Below you will find 9 crystals of space group Pmmm. Their mean nearest-neighbour distance and density were calculated with PBEsol, and VASP 6.6.1 was the program used.

| crystal | mean nearest-neighbour distance (Å) | density (g/cm³) |
|---|---|---|
| ZrNbSiGe | 2.6715 | 7.0 |
| TiTaCo2Rh2Ru2 | 2.6259 | 11.9 |
| ZrTi2NbSi4 | 2.6142 | 5.3 |
| MnFe2Ni5 | 2.4630 | 8.8 |
| Zr3NbO8 | 2.1679 | 6.4 |
| Ba2CaFeO4 | 2.1673 | 5.4 |
| Ba2LaCu3O7 | 2.0999 | 6.7 |
| YTaB4 | 2.0289 | 8.5 |
| TaNb3O8 | 2.0123 | 7.0 |

The largest mean nearest-neighbour distance belongs to ZrNbSiGe, at 2.6715 Å. At the other end sits TaNb3O8, whose mean nearest-neighbour distance of 2.0123 Å is the smallest in the table. In this set of crystals, the density does not tell us much about the mean nearest-neighbour distance. The two show no clear connection.

Remember that some of these crystals exist only on paper, and calculations of this kind do not show whether all of them can be made.